The defect formation energy, outward shift of the neighbours and maximum shift of a host atom of titanium vacancies from calculation

Each of the 14 titanium vacancies in the table has been treated with PBEsol in Quantum ESPRESSO 7.5, and the defect formation energy, outward shift of the neighbours and maximum shift of a host atom given there are the results of these calculations.

\begin{tabular}{lrrrrr}
\hline
crystal & crystal structure & defect & defect formation energy (eV) & mean outward shift of neighbours (Å) & max. shift of a host atom (Å) \\
\hline
Ti2SiC & Pmm2 & Ti vacancy (12-fold site), +0.8\% biaxial strain in the (001) plane, cell of 31 atoms & 2.609 & 0.307 & 0.4 \\
BaTiO3 & Pmm2 & Ti vacancy, +1.5\% biaxial strain in the (100) plane, cell of 29 atoms & 14.573 & 0.203 & 0.4 \\
Zr3TiC4 & Pm-3m & Ti vacancy, cell of 31 atoms & 8.330 & 0.181 & 0.2 \\
TiVO4 & Cmmm & Ti vacancy, cell of 23 atoms & 7.907 & 0.173 & 0.2 \\
Zr3TiN4 & Pm-3m & Ti vacancy, cell of 31 atoms & 2.587 & 0.140 & 0.1 \\
HfTi3O8 & Cmmm & Ti vacancy (site 2 of 2), cell of 23 atoms & 15.538 & 0.117 & 0.2 \\
Zr2Ti2CN3 & R3m & Ti vacancy (next to 6 N), cell of 31 atoms & 4.128 & 0.105 & 0.1 \\
Zr2HfTiN4 & R3m & Ti vacancy, cell of 31 atoms & 3.526 & 0.098 & 0.1 \\
SrTiO3 & cubic perovskite & Ti vacancy, cell of 39 atoms & 15.137 & 0.079 & 0.1 \\
Ti2CS & P6\_3/mmc & Ti vacancy, cell of 31 atoms & 5.114 & 0.075 & 0.1 \\
HfTiN2 & Pmmn & Ti vacancy, cell of 31 atoms & 3.292 & 0.056 & 0.1 \\
Ti4Pt4SiGe3 & Amm2 & Ti vacancy (site 1 of 3), cell of 23 atoms & 4.456 & -0.017 & 0.1 \\
TiNbB4 & P6/mmm & Ti vacancy, cell of 23 atoms & 4.383 & -0.025 & 0.0 \\
TiNbCo4 & F-43m & Ti vacancy, cell of 23 atoms & 2.972 & -0.042 & 0.3 \\
\hline
\end{tabular}

In this set, knowing the defect formation energy of a crystal says little about its outward shift of the neighbours. A close match in defect formation energy does not guarantee a similar outward shift of the neighbours. For the Ti vacancy in Ti2SiC and the Ti vacancy in Zr3TiN4, the defect formation energy is 2.609 eV and 2.587 eV, whereas the outward shift of the neighbours is 0.307 Å and 0.140 Å. The highest defect formation energy in the table, 15.538 eV, belongs to the Ti vacancy in HfTi3O8, whereas the Ti vacancy in Zr3TiN4 has the lowest, 2.587 eV.

The defects are neutral, and their energies refer to atoms exchanged with the pure elements.